I ran PBEsol calculations in VASP on 20 crystals that contain tellurium to get their density and mean nearest-neighbour distance. The table gives the results. The mean atomic mass is not a result of the calculations. It follows directly from the formula.

| crystal | density (g/cm³) | mean atomic mass (u) | mean nearest-neighbour distance (Å) |
|---|---|---|---|
| ScCoTe (half-Heusler) | 7.205 | 77 | 2.5876 |
| Sn4Pb2TeSe2S3 (Cm) | 6.646 | 106 | 2.8621 |
| Cd5Te2Se3 (R-3m) | 7.217 | 105 | 2.8614 |
| Cd2Hg2TeS3 (P3m1) | 6.455 | 106 | 2.5684 |
| CoPdTe2Se2 (P2/m) | 7.776 | 96 | 2.4400 |
| MgZn3Te4 (P3m1) | 5.188 | 91 | 2.6454 |
| NbWTe4 (Pmn2_1) | 8.666 | 131 | 2.7493 |
| MoTeO4 (Cmmm) | 6.274 | 48 | 2.0415 |
| SnPb2TeS2 (C2/m) | 7.279 | 121 | 2.9323 |
| Li3TlTeSe2 (P4/mmm) | 4.677 | 73 | 2.7914 |
| Sn5TeSe2S2 (R-3m) | 6.002 | 94 | 2.9435 |
| NaPTeSe (P3m1) | 3.495 | 65 | 2.5649 |
| BiSbTe2Se (Cm) | 7.194 | 133 | 2.9740 |
| ZnSnPb6Te5Se3 (Amm2) | 7.970 | 144 | 2.9914 |
| HgSnTeSe (Pm) | 8.065 | 131 | 2.8819 |
| Ba3Te2Se (P-6m2) | 5.161 | 124 | 3.4066 |
| Zn3BeTeS3 (R3m) | 4.445 | 54 | 2.3151 |
| GeSn3Te3Se (R3m) | 6.277 | 111 | 2.8496 |
| In6Te7 (P2_1/m) | 6.702 | 122 | 2.9306 |
| HgTe4S (Pmmn) | 6.894 | 124 | 2.7769 |

- In this set the mean nearest-neighbour distance is smallest for MoTeO4 (2.0415 Å) and largest for Ba3Te2Se (3.4066 Å).
- There is a tendency for the mean nearest-neighbour distance to be larger in crystals whose mean atomic mass is higher, but it does not hold for every pair.
- An exception I find is NbWTe4, whose mean atomic mass (131 u) is higher than that of Sn5TeSe2S2 (94 u) while its mean nearest-neighbour distance (2.7493 Å) is smaller than that of Sn5TeSe2S2 (2.9435 Å).
- Cd2Hg2TeS3 and Li3TlTeSe2 are another exception: Cd2Hg2TeS3 has the higher mean atomic mass (106 u against 73 u), yet its mean nearest-neighbour distance is smaller (2.5684 Å against 2.7914 Å).